This table collects the density of states near the Fermi level and net spin moment per atom of 7 crystals that contain oxygen. The values come from PBE calculations carried out in CP2K. Prior to the calculations, each structure was relaxed using PBEsol.

```
crystal            DOS within 0.2 eV of the Fermi level (states/eV per atom)  net moment per atom (μB)
SrRu2PbO6 (I-42m)                                                       1.08                     0.000
MoO2 (rutile)                                                           1.15                     0.000
RuPbO3 (I4/mcm)                                                         0.98                     0.000
Sr2TiReO6 (Fm-3m)                                                       0.41                     0.038
La2AlRuO6 (Fm-3m)                                                       0.37                     0.077
TiOF (R-3m)                                                             0.70                     0.333
MgFeO2 (R-3m)                                                           0.42                     1.000
```

The 3 crystals that contain ruthenium have a mean net spin moment per atom of 0.026 μB, against 0.343 μB for the others. Crystals with a higher density of states near the Fermi level tend to have a smaller net spin moment per atom. The trend does not hold for TiOF against Sr2TiReO6. Although TiOF has a higher density of states near the Fermi level, 0.70 states/eV per atom compared with 0.41 states/eV per atom, its net spin moment per atom of 0.333 μB is larger than the 0.038 μB of Sr2TiReO6. The same holds for MgFeO2 relative to La2AlRuO6. At 0.42 states/eV per atom, its density of states near the Fermi level is higher than the 0.37 states/eV per atom of La2AlRuO6, yet its net spin moment per atom, 1.000 μB, is larger than the 0.077 μB of La2AlRuO6.